Calculated values of band gaps, crystals that contain silicon

Values of band gaps were calculated for 9 crystals that contain silicon using LDA in FLEUR and are tabulated here. Geometries come from a prior relaxation with rVV10. No calculation is needed for the mean atomic mass, which is fixed by the formula.

```
crystal            band gap (eV)  mean atomic mass (u)
SiS2 (P4_2/nmc)              1.4                 30.74
SiGeP2 (P3m1)                0.8                 40.67
BaAlSiH (P3m1)               0.6                 48.35
SrAlSiH (P3m1)               0.5                 35.92
CaAlSiH (P3m1)               0.3                 24.04
TaSi3Ge2C2 (P3m1)            0.0                 54.31
AlSiPbH (P3m1)               0.0                 65.82
Si3Ge2PbC2 (P3m1)            0.0                 57.59
SrSiP2 (P3m1)                0.0                 44.41
```

Replacing one element by the next heavier one in its group raises the band gap at every step: CaAlSiH 0.3 eV, SrAlSiH 0.5 eV, BaAlSiH 0.6 eV. There is an inverse tendency: where the band gap is larger, the mean atomic mass is usually lower. One exception is SiGeP2 compared with CaAlSiH. Its band gap of 0.8 eV exceeds the 0.3 eV of CaAlSiH, while its mean atomic mass of 40.67 u is higher than the 24.04 u of CaAlSiH. The calculations say nothing about whether all of these crystals can be made, and some of them exist only on paper.